Maximum atomic spin moments of crystals that contain oxygen: calculated values

Below are 12 crystals that contain oxygen. Their maximum atomic spin moments were computed at the PBE level with VASP 6.6.1. Before these calculations, all structures had been relaxed with LDA. The calculations do not produce the mean atomic mass. That value is fixed by the composition of each crystal.

```
crystal,structure,mean atomic mass (u),max. spin moment of an atom (μB)
Zn3CuO4,C2/m,40,0.6
BaCaVO4,I4mm,42,0.7
CaCdNi4O8,F-43m,37,0.7
MgCdNi4O8,F-43m,36,0.8
ZnCdNi4O8,F-43m,39,0.8
Ba2TaRuO6,P4/mmm,65,0.8
TiNbVWO8,Cm,42,1.5
TiTaNbVO8,Cm,42,1.8
Ba2SrCo3O6,C2,53,2.4
Ba2GaFeO4F2,I4/mmm,50,3.5
MnCd2NiO4,P3m1,50,4.1
MnCr2O4,I4_1md,32,4.2
```

Plotting the maximum atomic spin moment against the mean atomic mass would give a scattered picture. In this table the two show no clear connection. For MnCr2O4 the maximum atomic spin moment is 4.2 μB, the largest value in the table. For Zn3CuO4 it is 0.6 μB, the smallest value.